Calculated minimum optical phonon frequency and lattice thermal conductivity at 300 K of crystals that contain copper

Table 1 gives calculated values of minimum optical phonon frequency and lattice thermal conductivity at 300 K for 8 crystals that contain copper. The calculations used r2SCAN and were run in the unnamed plane-wave code. The column of mean atomic masses is derived from the formulas, not from the calculations.

| crystal | structure | min. optical phonon at Γ (cm⁻¹) | lattice thermal conductivity at 300 K (W/(m K)) | mean atomic mass (u) |
|---|---|---|---|---|
| Zn2InCuS4 | I-42m | 83 | 13.01 | 54.67 |
| CuPS | Pnma | 57 | 9.93 | 42.19 |
| ZnCu2GeS4 | I-4 | 81 | 8.47 | 49.17 |
| InCuSe2 | P-4m2 | 53 | 7.95 | 84.08 |
| Cu2ZnSnSe4 | I-4 | 61 | 7.08 | 78.38 |
| ZnCu2PbSe4 | I-4 | 58 | 4.94 | 89.44 |
| CuBiS2 | Pnma | 27 | 2.77 | 84.16 |
| Cu2HgSnS4 | I-42m | 44 | 2.05 | 71.83 |

In most cases, a higher minimum optical phonon frequency goes with a higher lattice thermal conductivity at 300 K. Cu2ZnSnSe4 runs against this tendency when compared with CuPS. Its minimum optical phonon frequency is higher, with 61 cm⁻¹ as opposed to 57 cm⁻¹. Its lattice thermal conductivity at 300 K, however, is lower, with 7.08 W/(m K) as opposed to 9.93 W/(m K). ZnCu2PbSe4 likewise breaks the pattern relative to InCuSe2. It has the higher minimum optical phonon frequency of the two, 58 cm⁻¹ compared with 53 cm⁻¹. Its lattice thermal conductivity at 300 K is nonetheless lower, 4.94 W/(m K) compared with 7.95 W/(m K). Not every crystal considered here is known to be producible. Calculations of this type cannot decide that question, and some of the crystals exist only in theory.